I've put the band gaps of 8 crystals of four elements into the table below. The figures come from r2SCAN+D3(BJ) calculations run in the unnamed plane-wave code. For the geometries, I used structures that had been relaxed with HSE06 beforehand. The mean atomic mass follows from the formula alone and needs no calculation of this kind.

| crystal | structure | mean atomic mass (u) | band gap (eV) |
|---|---|---|---|
| Sc3Ga4InO12 | C2/m | 36.03 | 3.26 |
| ScGa2InO6 | Imm2 | 39.52 | 3.01 |
| ScGa4In3O12 | C2/m | 43.01 | 2.60 |
| AlGaCu2O4 | P2/m | 35.97 | 1.78 |
| BeAg2SnS4 | I-4 | 58.96 | 1.47 |
| AlInCu2O4 | P2/m | 41.61 | 1.41 |
| LaZnPO | P4/nmm | 62.82 | 0.96 |
| Cd3Hg2SeS4 | I-4m2 | 94.56 | 0.50 |

In most cases a larger band gap goes with a lower mean atomic mass, although there are exceptions. The trend breaks down for ScGa2InO6 and AlGaCu2O4. Although ScGa2InO6 has the larger band gap of the two (3.01 eV and 1.78 eV), its mean atomic mass is higher than that of AlGaCu2O4 (39.52 u and 35.97 u).

Averaged over the 3 crystals that contain scandium, the band gap is 2.96 eV. For the others it is 1.22 eV. The band gap is largest for Sc3Ga4InO12, at 3.26 eV, and smallest for Cd3Hg2SeS4, at 0.50 eV.